Films with (10-11) faces and their computed mean nearest-neighbour distance, electron affinity and minimum direct gap

For 7 films with (10-11) faces, we calculated mean nearest-neighbour distance, electron affinity and minimum direct gap with r2SCAN+D3(BJ)-ATM as implemented in the unnamed code, and the results are collected below.

```
crystal            crystal structure                    film  mean nearest-neighbour distance (Å)  electron affinity (eV)  minimum direct gap (eV)
NaNbO3(10-11)                      –   9 Å, O at the surface                               1.9521                   2.452                    4.448
Sc6TeO12(10-11)                  R-3                  11.8 Å                               1.9554                   2.909                    3.559
TiZnO3(10-11)                    R-3                  16.7 Å                               1.8751                   3.700                    3.298
Na2Nb2SO5(10-11)                   –   9 Å, S at the surface                               2.0129                   3.509                    3.255
Hf2CN4(10-11)                  P-3m1                  11.3 Å                               1.7090                   2.671                    3.225
Na2Nb2SeO5(10-11)                  –  9 Å, Se at the surface                               2.0287                   3.743                    2.865
BaCd2As2(10-11)                P-3m1                  13.9 Å                               2.7988                   3.763                    0.722
```

- Looking at the electron affinity, BaCd2As2(10-11) sits at the top with 3.763 eV, while NaNbO3(10-11) is at the bottom with 2.452 eV.
- If you compare crystals two at a time, the one with the larger minimum direct gap mostly has the smaller electron affinity.
- The tendency does not hold for TiZnO3(10-11) and Hf2CN4(10-11). The minimum direct gap is 3.298 eV for TiZnO3(10-11) and 3.225 eV for Hf2CN4(10-11), while the electron affinity is 3.700 eV and 2.671 eV respectively, so the electron affinity of TiZnO3(10-11) is larger.
- Compare Na2Nb2SO5(10-11) and Hf2CN4(10-11): almost equal in minimum direct gap (3.255 eV against 3.225 eV), but well apart in electron affinity (3.509 eV against 2.671 eV).